### Crystals of space group Pm and their calculated lattice parameter b and effective electron mass

The table lists the lattice parameter b and effective electron mass of 8 crystals of space group Pm, as calculated with r2SCAN+rVV10 in VASP.

```
crystal       b (Å)  electron mass (mₑ)
ZrSi3GeSnN8   3.093               0.397
Si3GeSn2N8    3.097               0.342
WMo3Te3Se3S2  3.359               0.692
Mg2ZnSn3O6    3.453               0.500
Ge4Se3S       3.760               0.262
Sn4TeSeS2     4.103               0.275
Ge2Sn2Te3Se   4.194               0.197
GeBiSbTe4     4.283               0.212
```

Of all entries, the lattice parameter b is largest for GeBiSbTe4 (4.283 Å) and smallest for ZrSi3GeSnN8 (3.093 Å). Where the lattice parameter b is larger, the effective electron mass is, as a rule, smaller. An exception is formed by WMo3Te3Se3S2 and ZrSi3GeSnN8: the lattice parameter b of WMo3Te3Se3S2 (3.359 Å) is larger than that of ZrSi3GeSnN8 (3.093 Å), yet its effective electron mass (0.692 mₑ) is larger than that of ZrSi3GeSnN8 (0.397 mₑ). Also inconsistent with the tendency are the values for Mg2ZnSn3O6 and Si3GeSn2N8. The effective electron mass of Mg2ZnSn3O6 is larger (0.500 mₑ against 0.342 mₑ), even though Mg2ZnSn3O6 has the larger lattice parameter b (3.453 Å against 3.097 Å). For the 4 crystals that contain tellurium, the lattice parameter b averages 3.985 Å, whereas the remaining crystals average 3.351 Å.